**Crystals of space group R-3m that contain carbon, with computed lattice parameter c and effective electron mass**

The following values of lattice parameter c and effective electron mass were computed for 8 crystals of space group R-3m that contain carbon. All calculations were performed with r2SCAN in GPAW 26.7.0.

| crystal | c (Å) | electron mass (mₑ) |
|---|---|---|
| K2SrC2O6 | 19.0471 | 0.7 |
| CaAs2C | 18.3718 | 1.0 |
| K2CaC2O6 | 17.9966 | 0.9 |
| SrP2C | 17.8582 | 0.3 |
| CaP2C | 17.6987 | 0.8 |
| SnCN2 | 15.0833 | 0.4 |
| CaCN2 | 14.8065 | 0.6 |
| MgCN2 | 14.1282 | 0.9 |

If the crystals are sorted by effective electron mass, the values of lattice parameter c show no recognisable trend. The table may be divided into the 3 crystals that contain nitrogen and the others. The mean lattice parameter c is 14.6727 Å in the first group and 18.1945 Å in the second. The largest lattice parameter c in the table is found for K2SrC2O6, at 19.0471 Å, and the smallest lattice parameter c for MgCN2, at 14.1282 Å.